The following table presents the Debye temperature, bulk modulus, elastic constant C44 and elastic constant C33 of 10 crystals of space group P4/mmm that contain platinum, as calculated with EAM using LAMMPS.

```json
[
  {"crystal": "PdPt", "elastic Debye temperature (K)": 266.4, "bulk modulus (GPa)": 269, "C44 (GPa)": 84.7, "C33 (GPa)": 323.37},
  {"crystal": "Fe6CoPt", "elastic Debye temperature (K)": 418.6, "bulk modulus (GPa)": 210, "C44 (GPa)": 129.7, "C33 (GPa)": 257.13},
  {"crystal": "CoNi2Pt3", "elastic Debye temperature (K)": 273.1, "bulk modulus (GPa)": 221, "C44 (GPa)": 89.8, "C33 (GPa)": 244.02},
  {"crystal": "Co2PdPt", "elastic Debye temperature (K)": 316.9, "bulk modulus (GPa)": 210, "C44 (GPa)": 97.7, "C33 (GPa)": 242.37},
  {"crystal": "Co7Pd6Pt", "elastic Debye temperature (K)": 339.1, "bulk modulus (GPa)": 196, "C44 (GPa)": 96.1, "C33 (GPa)": 230.66},
  {"crystal": "Co9Ni2Pt", "elastic Debye temperature (K)": 364.4, "bulk modulus (GPa)": 180, "C44 (GPa)": 99.0, "C33 (GPa)": 219.05},
  {"crystal": "Fe2PdPt", "elastic Debye temperature (K)": 292.5, "bulk modulus (GPa)": 194, "C44 (GPa)": 91.0, "C33 (GPa)": 199.34},
  {"crystal": "FeNiPdPt", "elastic Debye temperature (K)": 293.4, "bulk modulus (GPa)": 180, "C44 (GPa)": 86.7, "C33 (GPa)": 193.42},
  {"crystal": "FeCo6Pt", "elastic Debye temperature (K)": 319.4, "bulk modulus (GPa)": 175, "C44 (GPa)": 99.4, "C33 (GPa)": 184.93},
  {"crystal": "Zr2CuPt", "elastic Debye temperature (K)": 247.6, "bulk modulus (GPa)": 131, "C44 (GPa)": 68.6, "C33 (GPa)": 166.82}
]
```

The table shows a tendency for the elastic constant C44 to increase along with the Debye temperature, such that crystals with a higher Debye temperature mostly have a higher elastic constant C44. Co7Pd6Pt and Co2PdPt do not follow the tendency. The Debye temperature is 339.1 K for Co7Pd6Pt and 316.9 K for Co2PdPt, so higher for Co7Pd6Pt, while the elastic constant C44 of Co7Pd6Pt (96.1 GPa) is lower than that of Co2PdPt (97.7 GPa). The Debye temperature ranges from 247.6 K for Zr2CuPt to 418.6 K for Fe6CoPt.